The mean nearest-neighbour distance and density of 12 crystals that contain oxygen were computed in SevenNet 0.13.0 at the SevenNet-l3i5+D3(BJ) level and are listed here. Unlike the other columns, the mean atomic mass follows directly from the formula.

| crystal | mean atomic mass (u) | mean nearest-neighbour distance (Å) | density (g/cm³) |
|---|---|---|---|
| Al2AsPO8 (P222) | 23.99 | 1.6818 | 2.71 |
| NaMgBO3 (C2/c) | 17.68 | 1.6839 | 2.96 |
| Al2O3 (R-3c) | 20.39 | 1.8615 | 3.94 |
| Li8GeO6 (R-3) | 14.94 | 1.9097 | 3.12 |
| ScAl2InO6 (R3) | 30.97 | 1.9281 | 5.10 |
| MgSc2HfO6 (Imm2) | 38.87 | 2.0092 | 5.41 |
| Na2TaNbO6 (P4mm) | 41.58 | 2.0741 | 5.46 |
| Ba2ZrHf2TiPb2O12 (Fmmm) | 68.86 | 2.2085 | 8.13 |
| Ba2ZrHfO6 (P4/mmm) | 64.04 | 2.2687 | 7.14 |
| RbYO2 (R-3m) | 51.59 | 2.4693 | 4.99 |
| LaClO (P4/nmm) | 63.45 | 2.6232 | 5.47 |
| Ca8Bi3AsO2 (Amm2) | 75.32 | 2.6402 | 4.97 |

The density ranges from 2.71 g/cm³ for Al2AsPO8 to 8.13 g/cm³ for Ba2ZrHf2TiPb2O12. In most pairs, the crystal with the higher mean atomic mass also has the higher density. Compare Ca8Bi3AsO2 with Na2TaNbO6: the mean atomic mass is 75.32 u against 41.58 u, while the density is 4.97 g/cm³ against 5.46 g/cm³, so Ca8Bi3AsO2 has the lower density despite the higher mean atomic mass. The lower density of Ca8Bi3AsO2 comes from its larger volume per atom, 25.2 Å³ compared with 12.6 Å³ for Na2TaNbO6. This more than offsets its heavier atoms, because density is mass over volume per atom. Averaged over the 3 crystals that contain hafnium, the density is 6.89 g/cm³, against 4.30 g/cm³ for the rest.

Whether every one of these crystals can be made is not settled by such calculations. Some are known only on paper.